# Crystals that contain aluminium: minimum direct gaps

The table below lists minimum direct gaps for 15 crystals that contain aluminium, calculated with r2SCAN in VASP 6.6.1. The structures used here come from earlier relaxations with PBEsol. The mean atomic mass is not a calculated result. It follows directly from the formula.

```
crystal    structure  mean atomic mass (u)  minimum direct gap (eV)
TaAlO4          P2/c                    45                     4.41
Ba2TaAlO6     P4/mmm                    58                     1.67
Al3GaSe6         R-3                    62                     0.69
ScAl4BN6        P3m1                    21                     2.77
YAlInN3         P4mm                    45                     0.72
AlBiSe3          R3c                    95                     1.49
AlInO3           R32                    38                     3.55
Al5InP6           Cm                    36                     2.11
AlIn2Sb3        P3m1                   104                     0.52
LaAlBi2O6         R3                    68                     3.24
AlIn2Sb3       I-4m2                   104                     0.70
AlBN2            R3m                    16                     4.54
CdAl2O4       spinel                    33                     3.41
Sr2TaAlO6     P4/mmm                    48                     2.07
GaAlAs2          R3m                    62                     1.34
```

Crystals with a higher mean atomic mass tend to have a smaller minimum direct gap, though not in every case. LaAlBi2O6 and YAlInN3 go against this tendency. LaAlBi2O6 has the higher mean atomic mass (68 u against 45 u), yet its minimum direct gap is larger (3.24 eV against 0.72 eV). AlBN2 has the largest minimum direct gap here, at 4.54 eV, and AlIn2Sb3 (P3m1) the smallest, at 0.52 eV.